### Calculated substitution energy and maximum atomic spin moment of point defects in crystals that contain oxygen

The following table contains calculated values of the substitution energy and maximum atomic spin moment for 13 point defects in crystals that contain oxygen. The calculations were carried out in the unnamed plane-wave code with PBEsol.

<table>
<tr><th>crystal</th><th>crystal structure</th><th>defect</th><th>substitution energy (eV)</th><th>max. spin moment of an atom (μB)</th></tr>
<tr><td>MgMoO4</td><td>C2/m</td><td>Ta-doped, cell of 24 atoms</td><td>0.1</td><td>0.30</td></tr>
<tr><td>MgCoGeO4</td><td>Imma</td><td>Sn-doped, cell of 28 atoms</td><td>0.5</td><td>2.32</td></tr>
<tr><td>Cs6Cl4O</td><td>R-3c</td><td>S-doped, cell of 44 atoms</td><td>2.8</td><td>0.22</td></tr>
<tr><td>BaRuO3</td><td>cubic perovskite</td><td>Rb-doped, cell of 35 atoms</td><td>3.1</td><td>0.73</td></tr>
<tr><td>La2TiBiO6</td><td>R3</td><td>Sn-doped, cell of 40 atoms</td><td>4.6</td><td>0.11</td></tr>
<tr><td>VO2</td><td>P4_2/mnm</td><td>Pb-doped, cell of 24 atoms</td><td>5.4</td><td>0.92</td></tr>
<tr><td>Al2O3</td><td>R3m</td><td>Zn-doped, cell of 35 atoms</td><td>5.4</td><td>0.10</td></tr>
<tr><td>La5YO9</td><td>Cm</td><td>N-doped, cell of 30 atoms</td><td>5.6</td><td>0.61</td></tr>
<tr><td>YScSi2O7</td><td>C2</td><td>Ga-doped, cell of 33 atoms</td><td>5.7</td><td>0.28</td></tr>
<tr><td>MgAl2O4</td><td>Cmcm</td><td>Ni-doped, cell of 70 atoms</td><td>5.9</td><td>0.74</td></tr>
<tr><td>ZrO2</td><td>P2_1/c</td><td>Mn-doped, cell of 24 atoms</td><td>6.4</td><td>2.50</td></tr>
<tr><td>AlAgO2</td><td>R-3m</td><td>P-doped, cell of 52 atoms</td><td>6.7</td><td>0.31</td></tr>
<tr><td>Y2O3</td><td>P-3m1</td><td>Cd-doped, cell of 45 atoms</td><td>8.2</td><td>0.10</td></tr>
</table>

Within this table, the maximum atomic spin moment gives no clear indication of the substitution energy. All defects were treated as neutral. Their energies are given for atoms exchanged with the pure elements.